# Elastic constant C12 and density of crystals that contain indium: calculated values

We consider 13 crystals that contain indium. For each of them, elastic constant C12 and density were calculated with PET-MAD-S 1.6, using UPET.

```
crystal	C12 (GPa)	density (g/cm³)
Sr3In (Fm-3m)	19.3	3.981
Ga2InP3 (I-4m2)	26.5	4.375
AlGa2In3Sb6 (P3m1)	30.7	5.362
InCuSe2 (P-4m2)	30.9	5.681
Ga2In2As3F3 (R3)	40.6	4.866
AlIn2AsP2 (P-3m1)	54.7	5.499
In2O (Pn-3m)	57.1	6.584
LiIn2Cu3 (P-3m1)	62.0	6.583
ZnIn (CsCl type)	65.3	7.404
InAuPd2Sn2 (P-3m1)	78.3	10.540
Y3InN4 (Pm-3m)	82.5	6.374
InAu3Pd4 (P-3m1)	138.6	12.111
Al2Ga4In6As9N3 (P3m1)	179.2	5.396
```

Next we compare the density with the elastic constant C12. Crystals with a higher density mostly have a higher elastic constant C12 as well. An exception to the trend: In2O has a higher density than Al2Ga4In6As9N3 (6.584 g/cm³ against 5.396 g/cm³), but a lower elastic constant C12 (57.1 GPa against 179.2 GPa). The elastic constant C12 ranges from 19.3 GPa for Sr3In to 179.2 GPa for Al2Ga4In6As9N3. So Al2Ga4In6As9N3 has the highest value, and Sr3In has the lowest. Take AlIn2AsP2 (density 5.499 g/cm³) and Al2Ga4In6As9N3 (density 5.396 g/cm³). These values are close. The elastic constants C12, 54.7 GPa and 179.2 GPa, are not.